# Density and volume per atom for a set of crystals of the Cu3Au type

Here we list density and volume per atom for 16 crystals of the Cu3Au type. The calculations used PET-OMat-S and were run in UPET. The mean atomic mass is not a calculated result. It follows from the formula.

```
crystal	density (g/cm³)	volume per atom (Å³)	mean atomic mass (u)
Ni3Si	7.908	10.718	51
Cr3Ge	7.636	12.429	57
PtRh3	14.517	14.407	126
Al3Rh	5.259	14.513	46
Li3Fe	2.055	15.489	19
Ti3Rh	6.406	15.975	62
Ti3Zn	5.345	16.232	52
LiAl3	2.245	16.254	22
Nb3Cu	8.419	16.876	86
LiGa3	5.303	16.918	54
Ag3Pt	12.644	17.030	130
LiAg3	8.049	17.048	83
Ti3Hg	8.053	17.744	86
Mg3Al	1.973	21.020	25
Sc3Al	3.088	21.756	40
LiIn3	6.086	23.969	88
```

- Among these crystals, the volume per atom of LiIn3 is largest, at 23.969 Å³. The volume per atom of Ni3Si is smallest, at 10.718 Å³.
- Knowing the volume per atom of a crystal here does not help predict its density.
- Each density in this data set is mean atomic mass divided by volume per atom. Masses are in u and volumes in Å³. Multiplying by 1.6605 gives g/cm³.
- LiGa3 and Ag3Pt are close in volume per atom, with 16.918 Å³ and 17.030 Å³. Still, their values of density are far apart, 5.303 g/cm³ and 12.644 g/cm³.
- Series with one element going down a group: LiAl3 16.254 Å³, LiGa3 16.918 Å³, LiIn3 23.969 Å³. Each step gives a higher value of volume per atom.